### Computed change in volume per atom, distance to the site's neighbours and density of states near the Fermi level of point defects in crystals that contain hafnium

Below are 10 point defects in crystals that contain hafnium with their change in volume per atom, distance to the site's neighbours and density of states near the Fermi level. All values are calculated: PBEsol, run in VASP.

```json
[
  {"crystal": "Hf5Co4Ni", "crystal structure": "P4/mmm", "defect": "10% Sc", "change in volume (%)": -0.40, "mean distance to neighbours (Å)": 2.7009, "DOS within 0.4 eV of the Fermi level (states/eV per atom)": 0.9},
  {"crystal": "Hf", "crystal structure": "Cmcm", "defect": "12.5% Zr, +0.75% biaxial strain in the (10-10) plane", "change in volume (%)": 0.20, "mean distance to neighbours (Å)": 3.1374, "DOS within 0.4 eV of the Fermi level (states/eV per atom)": 0.9},
  {"crystal": "HfTi3N4", "crystal structure": "Pmmm", "defect": "25% P", "change in volume (%)": 15.62, "mean distance to neighbours (Å)": 2.3771, "DOS within 0.4 eV of the Fermi level (states/eV per atom)": 0.5},
  {"crystal": "SrHfZn4Sb4", "crystal structure": "P2/m", "defect": "12.5% In", "change in volume (%)": 2.66, "mean distance to neighbours (Å)": 3.0069, "DOS within 0.4 eV of the Fermi level (states/eV per atom)": 0.4},
  {"crystal": "HfTiN2", "crystal structure": "P4/mmm", "defect": "Sc-doped, cell of 32 atoms", "change in volume (%)": 0.82, "mean distance to neighbours (Å)": 2.2212, "DOS within 0.4 eV of the Fermi level (states/eV per atom)": 0.4},
  {"crystal": "Hf2InC", "crystal structure": "P6_3/mmc", "defect": "6.25% Ta", "change in volume (%)": -0.86, "mean distance to neighbours (Å)": 2.1815, "DOS within 0.4 eV of the Fermi level (states/eV per atom)": 0.3},
  {"crystal": "Zr3HfN4", "crystal structure": "P-3m1", "defect": "5.56% Ti", "change in volume (%)": -0.79, "mean distance to neighbours (Å)": 2.2234, "DOS within 0.4 eV of the Fermi level (states/eV per atom)": 0.3},
  {"crystal": "Hf2TaNbC4", "crystal structure": "P2/m", "defect": "25% B", "change in volume (%)": 2.32, "mean distance to neighbours (Å)": 2.2937, "DOS within 0.4 eV of the Fermi level (states/eV per atom)": 0.3},
  {"crystal": "HfB2", "crystal structure": "P6/mmm", "defect": "Cl-doped, cell of 24 atoms", "change in volume (%)": 4.78, "mean distance to neighbours (Å)": 2.1595, "DOS within 0.4 eV of the Fermi level (states/eV per atom)": 0.3},
  {"crystal": "HfTiCN", "crystal structure": "P4mm", "defect": "B-doped, cell of 32 atoms", "change in volume (%)": 0.96, "mean distance to neighbours (Å)": 2.2067, "DOS within 0.4 eV of the Fermi level (states/eV per atom)": 0.2}
]
```

The distance to the site's neighbours ranges from 2.1595 Å for Cl-doped HfB2 to 3.1374 Å for Hf with 12.5% Zr. A larger distance to the site's neighbours tends to go with a higher density of states near the Fermi level, though not in every case.

Hf2TaNbC4 with 25% B and Sc-doped HfTiN2 go against this. Hf2TaNbC4 with 25% B has the larger distance to the site's neighbours (2.2937 Å against 2.2212 Å), yet its density of states near the Fermi level is lower: 0.3 states/eV per atom against 0.4 states/eV per atom. I also find B-doped HfTiCN and Cl-doped HfB2 out of line. With 2.2067 Å for B-doped HfTiCN and 2.1595 Å for Cl-doped HfB2, B-doped HfTiCN has the larger distance to the site's neighbours. Its density of states near the Fermi level, 0.2 states/eV per atom, is still lower than that of Cl-doped HfB2, 0.3 states/eV per atom. Averaged over the 4 crystals that contain nitrogen, the distance to the site's neighbours is 2.2571 Å. For the others it is 2.5800 Å.